Results for crystals of the Cu3Au type: lattice parameter a and density of states near the Fermi level

The table below gives the lattice parameter a and density of states near the Fermi level of 12 crystals of the Cu3Au type. All values were calculated with OFR2 in VASP.

```
crystal   a (Å)  DOS within 0.2 eV of the Fermi level (states/eV per atom)
Ni3Si    3.4595                                                        0.6
Ni3Sn    3.6779                                                        0.7
Pd3Ru    3.8511                                                        1.5
Pt3Ru    3.8864                                                        1.5
Fe3Sn    3.7662                                                        0.7
Zn3Sn    4.1063                                                        0.4
VRu3     3.7659                                                        1.2
Ni3Ru    3.5486                                                        1.8
VRh3     3.7619                                                        0.6
VAu3     4.0588                                                        0.8
Fe3Pt    3.6947                                                        1.1
TiAl3    3.9433                                                        0.6
```

Knowing the lattice parameter a of a crystal in this table tells little about its density of states near the Fermi level. The density of states near the Fermi level ranges from 0.4 states/eV per atom for Zn3Sn to 1.8 states/eV per atom for Ni3Ru.